### Crystals that contain gallium and their calculated mean nearest-neighbour distance, density and band gap

For this numerical experiment the mean nearest-neighbour distance, density and band gap of 10 crystals that contain gallium were calculated with SOGGA11, using VASP, and the results are collected in the following table. The column giving the mean atomic mass is determined by the formula of each crystal rather than by the calculations.

| crystal | structure | mean nearest-neighbour distance (Å) | mean atomic mass (u) | density (g/cm³) | band gap (eV) |
|---|---|---|---|---|---|
| ScGaN2 | P4/nmm | 2.07 | 36 | 5.6 | 0.61 |
| Ba2Al3GaO8 | P3 | 1.94 | 40 | 4.1 | 4.71 |
| GaN | wurtzite | 1.95 | 42 | 6.1 | 2.08 |
| BaAlGaO4 | P6_3 | 1.95 | 43 | 4.3 | 4.50 |
| InGaZnO4 | R3m | 2.01 | 45 | 6.2 | 1.57 |
| V2GaC | P6_3/mmc | 2.22 | 46 | 6.1 | 0.00 |
| Ga4AsP3 | P-43m | 2.38 | 56 | 4.4 | 0.75 |
| Ga4SbP3 | P-43m | 2.42 | 62 | 4.6 | 0.00 |
| Ga4BiP3 | P-43m | 2.43 | 73 | 5.3 | 0.00 |
| Ga2Mo3 | P4/mbm | 2.55 | 85 | 9.2 | 0.00 |

At the upper end of the mean nearest-neighbour distance values stands Ga2Mo3 with 2.55 Å, and at the lower end stands Ba2Al3GaO8 with 1.94 Å. Crystals with a larger band gap tend to have a smaller mean nearest-neighbour distance, although the trend is not strict. An exception to the trend appears when Ga4AsP3 is compared with ScGaN2. The band gap of Ga4AsP3, 0.75 eV, is larger than that of ScGaN2, 0.61 eV, and still its mean nearest-neighbour distance is larger, 2.38 Å against 2.07 Å. The series Ga4AsP3 2.38 Å, Ga4SbP3 2.42 Å, Ga4BiP3 2.43 Å differs only in one element, which moves down a group of the periodic table, and the mean nearest-neighbour distance grows with every step.